## Crystals of two elements: band gap, volume per atom, elastic constant C33 and shear modulus

The table holds calculated band gap, volume per atom, elastic constant C33 and shear modulus. It covers 8 crystals of two elements. The method is optB88-vdW, and the program is SIESTA.

```
crystal            band gap (eV)  volume per atom (Å³)  C33 (GPa)  shear modulus (GPa)
PtSe2 (CdI2 type)            0.0                  22.2      24.94                24.57
MoTe2 (P6_3/mmc)             0.7                  26.5      31.90                21.66
HfTe2 (CdI2 type)            0.0                  31.3      40.07                21.39
NaBi (P4/mmm)                0.0                  29.1      45.89                14.94
TiS2 (P6_3mc)                0.0                  19.6      47.22                23.26
ZnSe (R3m)                   1.3                  23.3     118.63                25.71
AlF3 (R-3c)                  7.8                  10.5     182.64                66.49
IrO2 (rutile)                0.0                  10.9     620.01                84.83
```

Where the elastic constant C33 is higher, the shear modulus is usually higher too. Compare NaBi with PtSe2. The elastic constant C33 of NaBi, 45.89 GPa, is higher than the 24.94 GPa of PtSe2. The shear modulus of NaBi, 14.94 GPa, is lower than the 24.57 GPa of PtSe2. This goes against the tendency. The elastic constant C33 ranges from 24.94 GPa for PtSe2 to 620.01 GPa for IrO2.